## Density, formation energy and mean nearest-neighbour distance of crystals of four elements

We have now calculated the density, formation energy and mean nearest-neighbour distance for 8 crystals of four elements, using PBE in Quantum ESPRESSO, and the results are collected in the table. We did not calculate the mean atomic mass. It is simply worked out from the formula. Volumes from PBE tend to be a little larger than measured ones, which makes the densities slightly too low. Calculations of this kind don't show whether all of these crystals can be made, and some of them exist only on paper.

| crystal | density (g/cm³) | formation energy (eV/atom) | mean nearest-neighbour distance (Å) | mean atomic mass (u) |
|---|---|---|---|---|
| GaIn2SbP2 (P3m1) | 4.834 | −0.134 | 2.5791 | 80.5 |
| Ag6BiSbSe6 (R3) | 6.687 | −0.146 | 2.6180 | 103.7 |
| Cd3Pt3SnSb (Pmm2) | 11.239 | −0.171 | 2.7221 | 145.4 |
| Ta3Nb2VN6 (P-6) | 10.673 | −1.125 | 2.0742 | 72.0 |
| HfTiNbN3 (P3m1) | 9.315 | −1.484 | 2.1849 | 60.2 |
| Ti2SnPbO6 (P4mm) | 6.131 | −2.296 | 1.9743 | 51.8 |
| MgAl2SiO6 (P-6m2) | 3.403 | −2.462 | 1.8019 | 20.2 |
| KHf2BiO6 (P4/mmm) | 8.291 | −2.566 | 2.2215 | 70.1 |

As a rough rule here, the higher the mean atomic mass, the higher the formation energy. The trend does not hold for Cd3Pt3SnSb compared with GaIn2SbP2. With 145.4 u against 80.5 u, Cd3Pt3SnSb has the higher mean atomic mass, but its formation energy of −0.171 eV/atom is lower than that of GaIn2SbP2, which is −0.134 eV/atom. GaIn2SbP2 comes out on top for formation energy with −0.134 eV/atom, while KHf2BiO6 sits at the bottom with −2.566 eV/atom.